### Table of elastic constant C13 and density for crystals that contain germanium

This table contains calculated elastic constant C13 and density for 12 crystals that contain germanium. Method: PET-OMAD-S. Code: UPET.

```
crystal	C13 (GPa)	density (g/cm³)
ZrPd12Si3Ge2 (P-6)	169	10.14
ZrTi3Ge2 (I4mm)	77	6.28
MgSiGe (R3m)	37	3.53
CdCu2GeTe4 (I-4)	44	6.06
HfGeS (P4/nmm)	73	9.27
GePbSeS (R3m)	35	6.87
TiPdGe (P4/nmm)	96	8.14
Ta3Ge5 (P4/mmm)	133	11.43
Cd2SiGeP4 (I-4)	60	4.34
Li2CdGe2Sn (R3m)	27	5.18
V2Ru3Ge2 (R3m)	146	9.17
BaGe2 (CdI2 type)	31	5.81
```

Of the crystals listed, ZrPd12Si3Ge2 has the highest elastic constant C13 (169 GPa) and Li2CdGe2Sn the lowest (27 GPa). A higher density mostly goes with a higher elastic constant C13 in these crystals. The trend does not hold for GePbSeS relative to Cd2SiGeP4: density 6.87 g/cm³ against 4.34 g/cm³, elastic constant C13 35 GPa against 60 GPa. The crystal with the higher density thus has the lower elastic constant C13. Within the table, the 3 crystals that contain cadmium show a mean elastic constant C13 of 44 GPa, compared with 89 GPa for those that do not.